### Surface energy, mean nearest-neighbour distance and density of states near the Fermi level across films that contain germanium

For 8 films that contain germanium, the surface energy, mean nearest-neighbour distance and density of states near the Fermi level were calculated with PBE, using CP2K. The results are collected in the table that follows.

| crystal | crystal structure | film | surface energy (J/m²) | mean nearest-neighbour distance (Å) | DOS within 0.2 eV of the Fermi level (states/eV per atom) |
|---|---|---|---|---|---|
| WGe2(110) | I4/mmm | 7.0 Å | 1.59 | 2.597 | 0.602 |
| PtGe2(010) | Pnnm | 9.3 Å | 1.12 | 2.516 | 0.600 |
| WSiGe(100) | C2/m | 16.0 Å | 1.89 | 2.634 | 0.547 |
| SrNi2Ge2(100) | I4/mmm | 8.4 Å | 0.99 | 2.500 | 0.587 |
| TiGe2(010) | Fddd | 6.4 Å | 1.19 | 2.630 | 0.508 |
| NiPdGe(001) | P4/nmm | 12.4 Å | 1.05 | 2.462 | 0.199 |
| HfGe2(001) | Cmcm | 5.6 Å | 1.33 | 2.687 | 0.467 |
| V2WGe6(001) | C222 | 13.3 Å | 1.30 | 2.548 | 0.785 |

Within this set, density of states near the Fermi level and surface energy vary without an evident link. Separating out the 3 crystals that contain tungsten gives an average density of states near the Fermi level of 0.645 states/eV per atom for this group and 0.472 states/eV per atom for all others. WGe2(110) and PtGe2(010) have nearly the same density of states near the Fermi level, 0.602 states/eV per atom and 0.600 states/eV per atom, but clearly different surface energies: 1.59 J/m² and 1.12 J/m².